A table of band gap and volume per atom for crystals of space group P2_1/c

The band gap and volume per atom given below for 9 crystals of space group P2_1/c come from calculations with r2SCAN+D3(BJ)-ATM in the unnamed plane-wave code. The mean atomic mass is not a result of the calculations but follows directly from the formula.

```
crystal,mean atomic mass (u),band gap (eV),volume per atom (Å³)
SrSnS2,67.6,1.55,26.094
HfSe2,112.1,0.87,22.931
HfS2,80.9,1.20,19.941
H2C3S2,14.6,1.43,13.726
C5F4,15.1,3.25,12.114
HfO2,70.2,4.60,11.471
HfTiO4,48.4,2.56,11.397
H3C4O,8.4,2.95,10.015
ZnH10C10N2F4,11.1,2.92,9.479
```

Across the table, the volume per atom ranges from 9.479 Å³ for ZnH10C10N2F4 to 26.094 Å³ for SrSnS2. On the whole, crystals with a larger volume per atom also tend to have a higher mean atomic mass, although the trend is not without exceptions. SrSnS2 and HfS2 go against this tendency: with a volume per atom of 26.094 Å³, SrSnS2 exceeds HfS2 (19.941 Å³) in this respect, yet its mean atomic mass, 67.6 u, is lower than that of HfS2, 80.9 u.